**Computed lattice parameter a, density and band gap of crystals with the wurtzite structure**

For 7 crystals with the wurtzite structure, the lattice parameter a, density and band gap were calculated with PBE+D3(BJ) in Quantum ESPRESSO and collected in the table below.

| crystal | a (Å) | density (g/cm³) | band gap (eV) |
|---|---|---|---|
| AlN | 3.1090 | 3.3 | 4.234 |
| MgTe | 4.5383 | 3.8 | 2.578 |
| GaP | 3.8374 | 4.1 | 1.383 |
| CuI | 4.1997 | 6.0 | 1.283 |
| GaN | 3.1974 | 6.0 | 1.863 |
| InN | 3.5589 | 6.8 | 0.000 |
| BiSb | 5.2952 | 6.8 | 0.000 |

Where the density was higher, the band gap was mostly smaller. An example that did not follow was GaN against GaP. The density was 6.0 g/cm³ for GaN and 4.1 g/cm³ for GaP, yet the band gap of GaN (1.863 eV) was larger than that of GaP (1.383 eV). The series AlN 4.234 eV, GaN 1.863 eV, InN 0.000 eV differed in only one element, taken from successive rows of one group, and its band gap decreased step by step.